Here are 12 films with (110) faces with their surface energy and mean nearest-neighbour distance. The values come from PBE calculations run in GPAW.

```
crystal         crystal structure    film  surface energy (J/m²)  mean nearest-neighbour distance (Å)
BeSiN2(110)                 I-42d   7.2 Å                  2.422                               1.7066
VAl(110)                   P4/mmm   7.6 Å                  1.819                               2.6135
Hf2TaNbC4(110)             P4/mmm   4.6 Å                  1.739                               2.2042
GaCo(110)               CsCl type   6.1 Å                  1.482                               2.4664
CoN(110)              zinc blende   6.0 Å                  1.249                               1.7861
ScAuSn(110)          half-Heusler   6.9 Å                  1.240                               2.7993
MnAlAu2(110)              Heusler   9.0 Å                  0.973                               2.7579
LiInAg2(110)              Heusler   9.4 Å                  0.662                               2.8101
BeS(110)              zinc blende  10.3 Å                  0.620                               2.0712
GePb(110)             zinc blende   4.5 Å                  0.408                               2.7633
RbKAu2(110)               Heusler   8.7 Å                  0.159                               3.5033
K(110)                        bcc  14.9 Å                  0.106                               4.5214
```

As a rule, though with exceptions, the surface energy is lower where the mean nearest-neighbour distance is larger. This does not hold for VAl(110) and CoN(110), though: the mean nearest-neighbour distance of VAl(110) is larger (2.6135 Å compared with 1.7861 Å), yet its surface energy is higher than that of CoN(110) (1.819 J/m² compared with 1.249 J/m²). BeSiN2(110) has the highest surface energy in the table at 2.422 J/m², and K(110) the lowest at 0.106 J/m².